The following table brings together 11 crystals that contain nitrogen, with volume per atom and formation energy for each, as calculated with PBE in the program SIESTA 5.4.2.

```
crystal    structure  volume per atom (Å³)  formation energy (eV/atom)
Nb4C4N            Cm                 12.12                      -0.357
Lu3Te3N        P-62m                 27.34                      -1.278
HfMo2N3        P-6m2                 10.79                      -0.857
AlMo2N3          R32                  9.76                      -0.685
Sc2AlInN4        R3m                 11.23                      -1.291
Ge3N4         P6_3/m                 13.00                      -0.037
ZrW3N4          P3m1                 12.76                      -0.455
Hf5NbC2N4      P-3m1                 11.90                      -1.573
Ga2B3SbN6       P3m1                  9.69                      -0.252
GaInN2         P-6m2                 13.89                      -0.002
BaCaIN          Pmm2                 33.63                      -1.212
```

No consistent relation between the formation energy and the volume per atom emerges from these values. A near tie in formation energy (-1.278 eV/atom for Lu3Te3N, -1.291 eV/atom for Sc2AlInN4) does not carry over to the volume per atom, which is 27.34 Å³ for Lu3Te3N and 11.23 Å³ for Sc2AlInN4.